Using the unnamed code at the PBEsol level, we calculated the elastic constant C44, transverse speed of sound, minimum direct gap and longitudinal speed of sound of 8 crystals of three elements. The table summarizes the results.

<table>
<tr><th>crystal</th><th>C44 (GPa)</th><th>transverse speed of sound (km/s)</th><th>minimum direct gap (eV)</th><th>longitudinal speed of sound (km/s)</th></tr>
<tr><td>ZnHgS2 (P3m1)</td><td>20</td><td>1.901</td><td>0.2</td><td>3.947</td></tr>
<tr><td>AlAuTe2 (I-42d)</td><td>27</td><td>1.715</td><td>0.2</td><td>3.515</td></tr>
<tr><td>Cs2Pb2O3 (R-3m)</td><td>8</td><td>1.488</td><td>1.2</td><td>2.519</td></tr>
<tr><td>TiNiGe (half-Heusler)</td><td>101</td><td>3.660</td><td>1.4</td><td>6.443</td></tr>
<tr><td>InHO2 (Pa-3)</td><td>72</td><td>3.408</td><td>1.7</td><td>6.422</td></tr>
<tr><td>Li7BiO6 (R3)</td><td>61</td><td>3.467</td><td>2.3</td><td>5.965</td></tr>
<tr><td>Hf2CN4 (P-3m1)</td><td>16</td><td>1.981</td><td>2.7</td><td>5.153</td></tr>
<tr><td>CsClO3 (R3m)</td><td>8</td><td>1.492</td><td>5.2</td><td>2.665</td></tr>
</table>

With 3.660 km/s, TiNiGe shows the highest transverse speed of sound. Cs2Pb2O3 shows the lowest, with 1.488 km/s. A higher longitudinal speed of sound mostly goes with a higher transverse speed of sound. Compared with Li7BiO6, InHO2 has a higher longitudinal speed of sound, 6.422 km/s against 5.965 km/s, and nevertheless a lower transverse speed of sound, 3.408 km/s against 3.467 km/s.